# Oxygen vacancies: maximum shift of a host atom, outward shift of the neighbours and defect formation energy

This file covers 19 oxygen vacancies. Their maximum shift of a host atom, outward shift of the neighbours and defect formation energy are results of calculations with SevenNet-0 in SevenNet 0.13.0, not measured values.

<table>
<tr><th>crystal</th><th>crystal structure</th><th>defect</th><th>max. shift of a host atom (Å)</th><th>mean outward shift of neighbours (Å)</th><th>defect formation energy (eV)</th></tr>
<tr><td>LiAlO2</td><td>R-3m</td><td>O vacancy, −0.75% biaxial strain in the (0001) plane, cell of 27 atoms</td><td>0.1</td><td>-0.03</td><td>7.97</td></tr>
<tr><td>Sc4ZrHfO10</td><td>Amm2</td><td>O vacancy (next to 2 Sc and 1 Zr), cell of 31 atoms</td><td>0.2</td><td>0.12</td><td>6.60</td></tr>
<tr><td>MgHfTa2O8</td><td>C2</td><td>O vacancy (site 2 of 4), cell of 23 atoms</td><td>0.3</td><td>0.02</td><td>6.16</td></tr>
<tr><td>Mg2SiGeO6</td><td>Cm</td><td>O vacancy (site 6 of 6), cell of 29 atoms</td><td>0.2</td><td>-0.20</td><td>6.06</td></tr>
<tr><td>NbO</td><td>Pm-3m</td><td>O vacancy, cell of 23 atoms</td><td>0.2</td><td>-0.24</td><td>6.01</td></tr>
<tr><td>ScInSiGeO7</td><td>P1</td><td>O vacancy (site 6 of 7), cell of 32 atoms</td><td>0.6</td><td>-0.05</td><td>5.66</td></tr>
<tr><td>Zr3NbO8</td><td>Pmm2</td><td>O vacancy (site 2 of 6), cell of 23 atoms</td><td>0.4</td><td>0.17</td><td>5.57</td></tr>
<tr><td>Mg3CuO4</td><td>Pm-3m</td><td>O vacancy (next to 6 Mg), cell of 31 atoms</td><td>0.1</td><td>0.11</td><td>5.47</td></tr>
<tr><td>SiGeO4</td><td>P2_1</td><td>O vacancy (site 1 of 4), cell of 23 atoms</td><td>0.7</td><td>-0.34</td><td>5.19</td></tr>
<tr><td>HfTiPb2O6</td><td>I4mm</td><td>O vacancy (next to 1 Hf), cell of 29 atoms</td><td>0.3</td><td>0.31</td><td>5.04</td></tr>
<tr><td>Mg2Zn3O5</td><td>R3m</td><td>O vacancy (site 4 of 5), cell of 29 atoms</td><td>0.2</td><td>-0.13</td><td>4.89</td></tr>
<tr><td>MgZnO2</td><td>P3m1</td><td>O vacancy (site 6 of 6), cell of 35 atoms</td><td>0.2</td><td>-0.12</td><td>4.87</td></tr>
<tr><td>ZrTi3O8</td><td>Cm</td><td>O vacancy (site 7 of 8), cell of 35 atoms</td><td>0.5</td><td>0.17</td><td>4.65</td></tr>
<tr><td>Ba3ZrSnO7</td><td>I4mm</td><td>O vacancy (next to 1 Sn), cell of 23 atoms</td><td>0.2</td><td>-0.10</td><td>4.51</td></tr>
<tr><td>Zn2Al3GaO8</td><td>Cm</td><td>O vacancy (site 4 of 8), cell of 27 atoms</td><td>0.4</td><td>-0.09</td><td>3.99</td></tr>
<tr><td>Al2O3</td><td>C2/m</td><td>O vacancy (site 1 of 3), cell of 29 atoms</td><td>0.3</td><td>-0.07</td><td>2.33</td></tr>
<tr><td>Zn3CdO4</td><td>P3m1</td><td>O vacancy (site 3 of 4), cell of 31 atoms</td><td>0.4</td><td>-0.11</td><td>2.32</td></tr>
<tr><td>SnO2</td><td>P4_2/nmc</td><td>O vacancy, cell of 23 atoms</td><td>0.2</td><td>-0.13</td><td>0.96</td></tr>
<tr><td>Na2NbBiO6</td><td>R3</td><td>O vacancy (site 1 of 2), cell of 29 atoms</td><td>1.0</td><td>-0.03</td><td>0.21</td></tr>
</table>

Values of the outward shift of the neighbours lie between -0.34 Å, for the O vacancy in SiGeO4, and 0.31 Å, for the O vacancy in HfTiPb2O6. In this table, the defect formation energy and the outward shift of the neighbours show no clear relation. The 3 crystals that contain hafnium have a mean outward shift of the neighbours of 0.15 Å, compared with -0.07 Å for the others. The energies listed refer to neutral defects, for which atoms are exchanged with the pure elements.